The distance to the site's neighbours, change in volume per atom and density of states near the Fermi level of 7 point defects in crystals that contain silver are given in the table. All of them were obtained from calculations with PBEsol in VASP 6.6.1.

| crystal | crystal structure | defect | mean distance to neighbours (Å) | change in volume (%) | DOS within 0.4 eV of the Fermi level (states/eV per atom) |
|---|---|---|---|---|---|
| LaAgPb5 | P4/mmm | Ca-doped, cell of 28 atoms | 3.440 | -0.22 | 0.45 |
| Al3CuAg | P3m1 | Pb-doped, cell of 30 atoms | 3.059 | 2.99 | 0.30 |
| In2Ag3Sn | P4/mmm | Cd-doped, cell of 24 atoms | 3.008 | -0.61 | 0.34 |
| AlAg4 | R-3m | 6.25% In | 2.901 | 1.93 | 0.29 |
| La2Al6AgAu | P4mm | Cd-doped, cell of 30 atoms | 2.722 | 0.92 | 0.32 |
| Cu2AgPt | Pmm2 | 6.25% Mn | 2.678 | 0.46 | 0.39 |
| Fe2Co3Ag3 | P4mm | 25% Ni | 2.399 | -0.51 | 0.86 |

The density of states near the Fermi level ranges from 0.29 states/eV per atom for AlAg4 with 6.25% In up to 0.86 states/eV per atom for Fe2Co3Ag3 with 25% Ni. The change in volume per atom and the density of states near the Fermi level mostly move in opposite directions here, with a larger change in volume per atom usually meaning a lower density of states near the Fermi level. An example that does not fit is Ca-doped LaAgPb5, whose change in volume per atom of -0.22 % is larger than the -0.61 % of Cd-doped In2Ag3Sn, while its density of states near the Fermi level, at 0.45 states/eV per atom, is higher than the 0.34 states/eV per atom of Cd-doped In2Ag3Sn. Averaged over the 3 crystals that contain aluminium, the density of states near the Fermi level is 0.30 states/eV per atom. For the remaining crystals the mean is 0.51 states/eV per atom.